The table lists longitudinal speed of sound, Young's modulus, transverse speed of sound and formation energy for 10 crystals of two elements. All values were calculated with MACE-MPA-0 in MACE.

| crystal | longitudinal speed of sound (km/s) | Young's modulus (GPa) | transverse speed of sound (km/s) | formation energy (eV/atom) |
|---|---|---|---|---|
| TiO2 (Fd-3m) | 7.38 | 35 | 2.64 | -3.161 |
| LuY (P-3m1) | 3.35 | 60 | 1.79 | 0.006 |
| SrAl2 (cubic Laves) | 5.31 | 84 | 3.25 | -0.261 |
| GaP (zinc blende) | 5.81 | 106 | 3.21 | -0.433 |
| Sc3S2 (R-3m) | 6.64 | 124 | 3.82 | -1.510 |
| Li2O (antifluorite) | 9.07 | 141 | 5.42 | -1.912 |
| TaMo (CsCl type) | 5.24 | 212 | 2.38 | -0.191 |
| Nb2Re (Fmmm) | 5.56 | 222 | 2.59 | -0.121 |
| BP (zinc blende) | 9.61 | 235 | 5.63 | -0.415 |
| Fe4B3 (C2/c) | 7.55 | 343 | 4.39 | -0.322 |

Formation energy and longitudinal speed of sound tend to move in opposite directions. Where the formation energy is higher, the longitudinal speed of sound is mostly lower. Take BP and TiO2. BP has the higher formation energy, -0.415 eV/atom against -3.161 eV/atom. But its longitudinal speed of sound is higher, 9.61 km/s against 7.38 km/s. At the top of the range is LuY, with the highest formation energy: 0.006 eV/atom. At the bottom is TiO2, with -3.161 eV/atom.